Crystals that contain tellurium: elastic constant C44 and maximum zone-centre phonon frequency without LO shift

For 13 crystals that contain tellurium, the elastic constant C44 and maximum zone-centre phonon frequency without LO shift given below were calculated with PBEsol, using VASP 6.6.1.

```
crystal             C44 (GPa)  max. phonon at Γ, no LO shift (cm⁻¹)
AuIrTe2 (R-3m)            9.4                                 223.5
HfWTe8 (P422)            11.7                                 181.2
CdHg2Te2Se (P3m1)        11.9                                 165.4
Hg2TeSe (R3m)            12.0                                 160.4
EuTe (rock salt)         15.9                                 125.2
PdPtTe2 (P-3m1)          18.8                                 170.1
Mg2HgTe2Se (I-4m2)       19.0                                 272.4
Cd3Te2S (I-4m2)          19.7                                 234.6
TlCuTe2 (I-42d)          23.2                                 182.3
ZnGa2Te4 (I-4)           29.1                                 213.9
GeSn2Te2Se (P3m1)        35.2                                 156.6
Be4CdTe5 (I-4m2)         37.4                                 516.3
InSbTe2 (R-3m)           42.9                                 124.6
```

Of the crystals listed, Be4CdTe5 has the highest maximum zone-centre phonon frequency without LO shift (516.3 cm⁻¹) and InSbTe2 the lowest (124.6 cm⁻¹). The elastic constant C44 does not vary in any consistent way with the maximum zone-centre phonon frequency without LO shift among these crystals. For the 3 crystals that contain cadmium, the maximum zone-centre phonon frequency without LO shift averages 305.4 cm⁻¹. The remaining crystals average 181.0 cm⁻¹.